Computed density, maximum zone-centre phonon frequency without LO shift and elastic constant C13 of selected crystals that contain nickel

We report calculated density, maximum zone-centre phonon frequency without LO shift and elastic constant C13 for 10 crystals that contain nickel. Calculations used PET-OMat-S in UPET. The mean atomic masses listed are formula-based values, not calculation results. It is not established by these calculations that all listed crystals can be synthesised, and some of them exist only as models.

| crystal | mean atomic mass (u) | density (g/cm³) | max. phonon at Γ, no LO shift (cm⁻¹) | C13 (GPa) |
|---|---|---|---|---|
| VFeNi3Pt3 (P-4m2) | 109 | 13.7 | 240.38 | 165.04 |
| Ni2CuPb (P3m1) | 97 | 11.3 | 195.36 | 90.63 |
| Al3NiCuPt (P4mm) | 66 | 8.2 | 354.52 | 135.50 |
| MnFeNi9Pd (P4mm) | 62 | 9.0 | 280.45 | 145.19 |
| FeCo3Ni3Ge (P4mm) | 60 | 9.0 | 278.74 | 124.26 |
| Co5Ni2SiGe3 (P-6m2) | 60 | 8.2 | 382.60 | 97.21 |
| Mn3NiAs (P4/mmm) | 60 | 5.6 | 441.57 | 17.45 |
| V3Ga2Ni3N2 (P-4m2) | 50 | 7.1 | 608.52 | 126.10 |
| Al5Ni2 (R-3m) | 36 | 4.2 | 363.78 | 64.32 |
| Ni3SO6 (R3) | 30 | 5.4 | 704.01 | 77.71 |

The data show a general trend of elastic constant C13 rising with density. For Ni2CuPb and Al3NiCuPt the trend does not hold: Ni2CuPb has the higher density (11.3 g/cm³, 8.2 g/cm³ for Al3NiCuPt), and its elastic constant C13 of 90.63 GPa is lower than the 135.50 GPa of Al3NiCuPt. The elastic constant C13 ranges from 17.45 GPa for Mn3NiAs to 165.04 GPa for VFeNi3Pt3.